## Band gap, electron affinity and ionisation energy for a set of sheets that contain sulfur

The table below lists the band gap, electron affinity and ionisation energy of 9 sheets that contain sulfur, calculated with HSE06@PBE in GPAW 26.7.0. Structural relaxation was done separately with PBEsol, and the relaxed structures were used as input.

| crystal | band gap (eV) | electron affinity (eV) | ionisation energy (eV) |
|---|---|---|---|
| Pb4Se3S | 1.7 | 2.9 | 4.61 |
| BiSb3Te4SeS | 1.1 | 4.1 | 5.14 |
| Sb2SeS2 | 1.4 | 4.0 | 5.46 |
| ZnAl2S4 | 2.6 | 3.2 | 5.80 |
| Bi4Sb4Te4Se7S | 1.4 | 4.4 | 5.84 |
| PbPS3 | 2.9 | 3.6 | 6.46 |
| Hf3Se5S | 1.7 | 5.2 | 6.88 |
| Hf3SnS8 | 1.0 | 6.0 | 7.04 |
| Hf2SnS6 | 2.0 | 5.1 | 7.08 |

In terms of ionisation energy, Hf2SnS6 comes out on top with 7.08 eV, and Pb4Se3S at the bottom with 4.61 eV. Electron affinity and ionisation energy follow each other loosely: the crystals with a larger electron affinity are mostly those with a higher ionisation energy. Exceptions exist, such as BiSb3Te4SeS compared with ZnAl2S4. The electron affinity of BiSb3Te4SeS (4.1 eV) is larger than that of ZnAl2S4 (3.2 eV), but its ionisation energy (5.14 eV) is lower than 5.80 eV. Averaged over the 3 crystals that contain hafnium, the ionisation energy comes to 7.00 eV, while the other crystals give a mean of 5.55 eV.